## Crystals that contain calcium, computed band gaps

The table holds calculated band gaps of 9 crystals that contain calcium. Method: PBEsol. Program: GPAW 26.7.0. The structures used here come from a relaxation with r2SCAN. That step came first. No calculation is needed for the mean atomic mass. The formula gives it.

| crystal | structure | mean atomic mass (u) | band gap (eV) |
|---|---|---|---|
| CaZn2Sb2 | P-3m1 | 83 | 0.000 |
| CaAl2 | cubic Laves | 31 | 0.000 |
| Ca2Mg4Bi3Sb | P3m1 | 93 | 0.711 |
| Ca3SnSe4 | Pmmm | 69 | 1.194 |
| CaC2 | P4_2/mnm | 21 | 1.854 |
| CaMgC4 | Cmmm | 19 | 1.900 |
| CaMg3C8 | Immm | 17 | 2.060 |
| CaHF | P4/nmm | 20 | 2.403 |
| CaH2 | Pnma | 14 | 2.829 |

Where the mean atomic mass is higher, the band gap is mostly smaller. Ca2Mg4Bi3Sb does not follow this. Its mean atomic mass is higher than that of CaAl2, 93 u against 31 u. Yet its band gap is larger: 0.711 eV against 0.000 eV.